## Computed elastic constant C33, volume per atom and elastic constant C13 for crystals that contain niobium

We calculated the elastic constant C33, volume per atom and elastic constant C13 of 11 crystals that contain niobium with PET-OMat-S in UPET. The table collects the results.

```
crystal,structure,C33 (GPa),volume per atom (Å³),C13 (GPa)
TiNbAl10,P312,191.06,16.271,61.61
NbInNi2,P4/mmm,219.07,15.456,85.62
TiNbAl2Co4,R-3m,330.63,12.850,104.92
TaNb4P5,P-6m2,436.78,16.153,125.55
TaNbC2,P4/mmm,619.31,11.327,141.22
TiNb2Mo3,P4/mmm,277.04,16.578,145.60
Nb2V,I4/mmm,214.11,16.744,146.38
HfTiNb2C4,R3m,451.04,11.391,159.62
Hf4TiNbN6,P3m1,394.13,11.242,189.26
NbAl2Mo3N6,P3m1,535.87,9.659,191.44
Hf3Nb3CN5,P3m1,387.20,11.476,196.19
```

The volume per atom ranges from 9.659 Å³ for NbAl2Mo3N6 to 16.744 Å³ for Nb2V. The crystals with a higher elastic constant C33 mostly have a smaller volume per atom. Compared with TiNbAl2Co4, TaNb4P5 has the higher elastic constant C33 (436.78 GPa against 330.63 GPa), yet its volume per atom is larger, at 16.153 Å³ against 12.850 Å³. The calculations leave open whether all of these crystals can be made, and some of them exist only on paper.